**Computed density, formation energy and volume per atom for crystals that contain bismuth**

All entries in the table come from PBEsol calculations in Quantum ESPRESSO and give the density, formation energy and volume per atom of 8 crystals that contain bismuth.

| crystal | density (g/cm³) | formation energy (eV/atom) | volume per atom (Å³) |
|---|---|---|---|
| RuBiO3 (R3c) | 10.1 | −0.985 | 11.8 |
| GaBiN2 (R-3m) | 9.9 | 0.408 | 12.9 |
| BiH3 (ReO3 type) | 4.9 | 0.448 | 18.0 |
| AlBiS3 (R3c) | 5.3 | −0.693 | 20.9 |
| Ca12BiSb3P2O3 (Fmm2) | 3.9 | −1.676 | 23.8 |
| BiP (wurtzite) | 6.5 | 0.240 | 30.4 |
| Ge2BiSb3Te8 (C222) | 6.6 | −0.013 | 31.2 |
| Ca2Bi (I4/mmm) | 5.0 | −0.808 | 32.1 |

Values of formation energy range from −1.676 eV/atom for Ca12BiSb3P2O3 to 0.448 eV/atom for BiH3. No clear trend connects formation energy with volume per atom in this set.